Listed below are the net spin moment per atom and band gap of 10 crystals that contain potassium. The values were calculated with the unnamed plane-wave code at the r2SCAN level. Prior to these calculations, all structures were relaxed with PBE.

```
crystal               net moment per atom (μB)  band gap (eV)
K2MgMnF6 (C2/m)                          0.500          3.535
KCrP2S7 (C2)                             0.273          2.003
Rb3KNi2O4 (Amm2)                         0.400          1.819
RbK3Ni2O4 (Amm2)                         0.400          1.725
K2NiO2 (I4/mmm)                          0.400          1.671
K4CrPtF12 (R-3m)                         0.111          0.000
KBa3Ru2O9 (P6_3/mmc)                     0.333          0.000
KLaCr2O6 (P4/mmm)                        0.400          0.000
KGdIr2Se6 (P4/mmm)                       0.691          0.000
KMnP2S7 (C2)                             0.364          0.000
```

For the crystals considered here, net spin moment per atom and band gap vary largely independently of each other. With 0.691 μB, the net spin moment per atom of KGdIr2Se6 is the largest in the set. The smallest net spin moment per atom, 0.111 μB, is calculated for K4CrPtF12.